For each of 9 point defects in crystals that contain chromium, the table lists the maximum atomic spin moment and density of states near the Fermi level. These are computed values, obtained with r2SCAN as implemented in VASP. The crystal structures had been relaxed with PBE before these calculations.

```
crystal	crystal structure	defect	max. spin moment of an atom (μB)	DOS within 0.4 eV of the Fermi level (states/eV per atom)
CrSb2	I4/mcm	Sb vacancy, cell of 23 atoms	3.4	0.5
Cr5Te8	P-3m1	20% V	3.3	0.3
Cr2Se3	R-3	25% Sn	3.3	0.2
Ti4Cr2CN	P-3m1	N vacancy, cell of 31 atoms	2.9	0.6
HfTaCr4N6	P3m1	25% Ru	2.7	0.3
CrSi2	I4/mmm	Cr-on-Si antisite, cell of 27 atoms	2.6	0.2
TiCrCN	R3m	C vacancy, cell of 27 atoms	2.5	0.3
CrAlMo	I4mm	Mo vacancy, cell of 26 atoms	2.1	0.6
NaCrN2	I-42d	Na-on-Cr antisite, cell of 32 atoms	1.3	0.1
```

We see no clear connection between the density of states near the Fermi level and the maximum atomic spin moment of these crystals. The largest maximum atomic spin moment in the table belongs to the Sb vacancy in CrSb2, at 3.4 μB. The smallest belongs to the Na-on-Cr antisite in NaCrN2, at 1.3 μB.